### Calculated Fermi velocity and density of states near the Fermi level for crystals that contain nitrogen

This entry gives Fermi velocity and density of states near the Fermi level for 9 crystals that contain nitrogen. The values come from RPBE calculations in SIESTA 5.4.2. The crystal structures come from an earlier relaxation with PBE. The mean atomic mass is not a calculated result. It follows from the formula.

| crystal | structure | mean Fermi velocity (×10⁵ m/s) | DOS within 0.2 eV of the Fermi level (states/eV per atom) | mean atomic mass (u) |
|---|---|---|---|---|
| HfN | rock salt | 10.74 | 0.310 | 96.2 |
| HfN | zinc blende | 7.45 | 0.319 | 96.2 |
| TiN | rock salt | 7.07 | 0.423 | 30.9 |
| TiMoN2 | P4/mmm | 5.18 | 0.605 | 43.0 |
| HfMoN2 | P4/mmm | 4.83 | 0.653 | 75.6 |
| ZrMoN2 | P4/mmm | 4.78 | 0.666 | 53.8 |
| V2CN | P4/mmm | 4.46 | 0.670 | 32.0 |
| HfN | wurtzite | 3.76 | 0.721 | 96.2 |
| VMoN2 | P4/mmm | 3.57 | 0.822 | 43.7 |

VMoN2 has the highest density of states near the Fermi level in the table, 0.822 states/eV per atom. HfN (rock salt) has the lowest density of states near the Fermi level, 0.310 states/eV per atom. The order by Fermi velocity is the exact reverse of the order by density of states near the Fermi level.